# Calculated ionisation energy, minimum direct gap and electron affinity for films that contain tin

The table lists ionisation energy, minimum direct gap and electron affinity for 9 films that contain tin, all calculated with rev-vdW-DF2 in CP2K 2026.2. All crystal structures had first been relaxed with PBE.

```
crystal	crystal structure	film	ionisation energy (eV)	minimum direct gap (eV)	electron affinity (eV)
Si2Ge3Sn(100)	Pmn2_1	4.1 Å, H-capped	5.15	2.1	3.20
Sr2ZrSnO6(100)	P4/mbm	11.6 Å	6.19	2.0	4.16
Si2Sn(110)	Imma	9.7 Å, H-capped	4.78	1.6	3.53
SiGe2Sn(11-20)	P3m1	8.3 Å, H-capped	4.85	1.5	3.60
Si2Ge2SnC(100)	Imm2	3.8 Å	5.08	1.1	4.22
Si3Ge3SnC(010)	Cm	3.8 Å	4.76	0.8	4.05
Ge5Sn(11-20)	P3m1	8.4 Å, H-capped	4.66	0.8	3.98
SiSnC2(110)	I-42d	10.1 Å	5.39	0.6	4.90
SnGeSiC(11-20)	P3m1	7.5 Å	4.43	0.2	4.26
```

On the whole, crystals with a larger minimum direct gap have a smaller electron affinity, though not without exception. Sr2ZrSnO6(100) goes against this: its minimum direct gap is larger than that of SiGe2Sn(11-20) (2.0 eV against 1.5 eV), yet its electron affinity of 4.16 eV is larger than the 3.60 eV of SiGe2Sn(11-20). Split by whether they contain carbon: 4 crystals do, with a mean minimum direct gap of 0.7 eV, and the rest average 1.6 eV.